### Crystals that contain nickel: Fermi velocity and density of states near the Fermi level

For 6 crystals that contain nickel, Fermi velocity and density of states near the Fermi level were computed at the RPBE level with Quantum ESPRESSO 7.5, as listed below. The mean atomic mass is derived from the composition alone, not from the calculations.

| crystal | structure | mean Fermi velocity (×10⁵ m/s) | mean atomic mass (u) | DOS within 0.2 eV of the Fermi level (states/eV per atom) |
|---|---|---|---|---|
| NiSiGe | half-Heusler | 7.493 | 53 | 0.4 |
| NiSi2 | fluorite | 6.865 | 38 | 0.3 |
| Ni2AgSn | Heusler | 5.709 | 86 | 0.6 |
| NiO | rock salt | 4.008 | 37 | 1.0 |
| NiB | NiAs type | 3.737 | 35 | 0.6 |
| TaNi2Ru | P4/mmm | 2.359 | 100 | 0.9 |

NiSiGe has the highest Fermi velocity in the table, 7.493 ×10⁵ m/s, and TaNi2Ru the lowest, 2.359 ×10⁵ m/s. A higher Fermi velocity tends to go with a lower density of states near the Fermi level in this set. The trend breaks for NiSiGe and NiSi2. Although the Fermi velocity of NiSiGe is higher, at 7.493 ×10⁵ m/s against 6.865 ×10⁵ m/s, its density of states near the Fermi level of 0.4 states/eV per atom is higher than the 0.3 states/eV per atom of NiSi2.